### Calculated elastic constant C11, bulk modulus and mean nearest-neighbour distance of crystals of space group P4/mmm

This table holds calculated elastic constant C11, bulk modulus and mean nearest-neighbour distance for 8 crystals of space group P4/mmm. The calculations were done in LAMMPS at the rigid-ion Morse level.

\begin{tabular}{lrrr}
\hline
crystal & C11 (GPa) & bulk modulus (GPa) & mean nearest-neighbour distance (Å) \\
\hline
BaCaGe2O6 & 279.6 & 197.7 & 2.05 \\
MgZn3O4 & 335.1 & 184.1 & 2.08 \\
Mg2ZrTiO6 & 299.7 & 176.3 & 2.09 \\
Sr2ZrSnO6 & 289.3 & 167.3 & 2.21 \\
BaSrTi2O6 & 238.5 & 165.3 & 2.14 \\
SrCaSn2O6 & 299.6 & 156.9 & 2.18 \\
BaCaSn2O6 & 283.0 & 155.9 & 2.19 \\
SrZnSn2O6 & 291.9 & 152.2 & 2.18 \\
\hline
\end{tabular}

The highest elastic constant C11 in the table belongs to MgZn3O4, at 335.1 GPa. The lowest belongs to BaSrTi2O6, at 238.5 GPa. For this set of crystals, the mean nearest-neighbour distance and the elastic constant C11 appear to vary independently of each other.